The table below lists the electron affinity, ionisation energy and minimum direct gap of 15 films that contain tin, calculated with PBE0@PBE in GPAW 26.7.0. Before the calculations, each structure was relaxed using PBEsol.

| crystal | crystal structure | film | electron affinity (eV) | ionisation energy (eV) | minimum direct gap (eV) |
|---|---|---|---|---|---|
| GeSnO4(010) | Cmmm | 6.6 Å | 5.9 | 9.45 | 3.6 |
| SnSiO4(010) | Cmmm | 6.4 Å | 5.2 | 9.26 | 4.1 |
| SnO2(0001) | P3_121 | 10.4 Å | 5.0 | 9.09 | 4.1 |
| PtSnS4(110) | Imma | 7.6 Å | 4.8 | 6.79 | 2.0 |
| Ca2ZrSnS6(010) | P2_1/c | 14.0 Å | 4.6 | 7.05 | 2.5 |
| SrSnS3(010) | Pnma | 5.8 Å | 3.9 | 7.22 | 3.3 |
| Ge2SnTe2Se(11-20) | P3m1 | 6.3 Å | 3.8 | 5.11 | 1.6 |
| Ge2SnPb3Te6(110) | – | 10 Å, Ge at the surface | 3.7 | 5.03 | 1.4 |
| Na2CdSnSe4(010) | C2/m | 8.0 Å | 3.3 | 6.40 | 3.1 |
| SnPbSeS(11-20) | R3m | 8.4 Å | 3.0 | 5.07 | 2.2 |
| Si3GeSn2(100) | I-4m2 | 6.2 Å, H-capped | 3.0 | 5.30 | 2.3 |
| Mg2SnO4(010) | Pbam | 9.8 Å | 2.9 | 8.37 | 5.6 |
| Si2Ge3Sn(100) | I-4m2 | 6.1 Å, H-capped | 2.8 | 5.17 | 2.4 |
| Hf2Sn3O10(001) | – | 8 Å, Hf at the surface | 2.7 | 6.79 | 4.1 |
| SnF2(001) | P4_12_12 | 8.2 Å | 1.5 | 6.78 | 5.9 |

At one end of the minimum direct gap range stands SnF2(001) with 5.9 eV. At the other end stands Ge2SnPb3Te6(110) with 1.4 eV. Crystals with a larger minimum direct gap tend to have a higher ionisation energy as well. Compare SnF2(001) and GeSnO4(010): the minimum direct gap is 5.9 eV for SnF2(001) and 3.6 eV for GeSnO4(010), so SnF2(001) has the larger minimum direct gap. Its ionisation energy, however, is lower: 6.78 eV against 9.45 eV. The mean minimum direct gap is 4.3 eV over the 5 crystals that contain oxygen and 2.7 eV over the rest.